# Crystals that contain carbon, with calculated density and mean nearest-neighbour distance

This entry gives density and mean nearest-neighbour distance for 10 crystals that contain carbon. The values come from PBEsol calculations in Quantum ESPRESSO.

```
crystal               density (g/cm³)  mean nearest-neighbour distance (Å)
TiTaC2 (P2/m)                   10.05                                 2.16
HfCrCN (Cm)                     10.45                                 2.13
SrCoCO2 (P4/mmm)                 5.59                                 2.04
LiInC (half-Heusler)             5.78                                 2.32
SiC2N4 (Pm)                      3.45                                 1.50
Mn3In2Ru3C2 (Pmmm)               9.45                                 2.14
Ta4CN3 (P-3m1)                  15.00                                 2.18
Ti3AlC (Pm-3m)                   4.27                                 2.24
Ti2TaC2N (I4mm)                  8.62                                 2.11
Zr3HfC4 (P4/mmm)                 8.24                                 2.32
```

The density does not follow the mean nearest-neighbour distance in any clear way in these data. Similar mean nearest-neighbour distance does not mean similar density here. TiTaC2 and Ta4CN3 have 2.16 Å and 2.18 Å, but 10.05 g/cm³ and 15.00 g/cm³.